Defect formation energy, maximum shift of a host atom and maximum gap near the Fermi level for point defects in crystals that contain sulfur

The table gives defect formation energy, maximum shift of a host atom and maximum gap near the Fermi level for 10 point defects in crystals that contain sulfur, calculated with PBEsol in the unnamed plane-wave code.

| crystal | crystal structure | defect | defect formation energy (eV) | max. shift of a host atom (Å) | max. gap near the Fermi level (eV) |
|---|---|---|---|---|---|
| Zr2SN2 | P6_3/mmc | S vacancy, cell of 39 atoms | 3.71 | 0.0 | 0.5 |
| BaZrS3 | Pnma | Ba vacancy, cell of 39 atoms | 7.01 | 0.1 | 0.7 |
| Cd4Se3S | Cm | Cd vacancy (site 1 of 4), cell of 31 atoms | 3.42 | 0.2 | 0.8 |
| KBiS2 | R-3m | Bi-on-S antisite, cell of 28 atoms | 2.92 | 0.3 | 0.9 |
| Pb3Te2S | I4/mmm | O interstitial, cell of 31 atoms | 0.71 | 0.5 | 0.6 |
| MgZn4Se4S | R3m | Se vacancy (site 3 of 4), cell of 29 atoms | 3.53 | 0.7 | 1.6 |
| Cd3SeS2 | Cm | Se vacancy (site 2 of 2), cell of 35 atoms | 2.50 | 0.7 | 1.4 |
| MgZnCd2S4 | Pm | S vacancy (next to 3 Cd and 1 Mg), cell of 31 atoms | 2.33 | 1.1 | 2.2 |
| Fe2TeSO8F2 | C2 | O interstitial, cell of 29 atoms | 1.78 | 1.1 | 0.6 |
| Zn3Cd4SeS6 | R3m | Cd interstitial, cell of 43 atoms | 2.24 | 2.2 | 0.7 |

On the whole, the defect formation energy is lower where the maximum shift of a host atom is larger. Not every pair follows the tendency. The S vacancy in MgZnCd2S4 has a larger maximum shift of a host atom than the O interstitial in Pb3Te2S (1.1 Å and 0.5 Å), but its defect formation energy is higher (2.33 eV and 0.71 eV). The lowest defect formation energy is that of the O interstitial in Pb3Te2S, 0.71 eV. The highest is that of the Ba vacancy in BaZrS3, 7.01 eV. Each defect is neutral, and its energy assumes that atoms come from or go to the pure elements.